### Change in volume per atom and distance to the site's neighbours across a set of point defects in crystals that contain selenium

For 7 point defects in crystals that contain selenium we list here the change in volume per atom and distance to the site's neighbours, which were obtained from calculations with rSCAN, carried out in GPAW.

| crystal | crystal structure | defect | change in volume (%) | mean distance to neighbours (Å) |
|---|---|---|---|---|
| CdSe | wurtzite | 25% Sb | 3.6 | 2.821 |
| Cd2SeS | P3m1 | 25% Ga | -2.0 | 2.510 |
| MgHgSe2 | P3m1 | 25% Sb | 5.0 | 2.818 |
| VCu3Se4 | P-43m | 25% As | 0.4 | 2.367 |
| Zn2SeS | R3m | 25% Bi | 4.3 | 2.585 |
| YSe | rock salt | 25% P | -1.3 | 2.864 |
| SnSe | rock salt | 25% Bi | 2.0 | 3.029 |

Among these crystals the distance to the site's neighbours is largest for SnSe with 25% Bi, at 3.029 Å, and smallest for VCu3Se4 with 25% As, at 2.367 Å. As far as this set of crystals is concerned, the distance to the site's neighbours gives no clear indication of the change in volume per atom.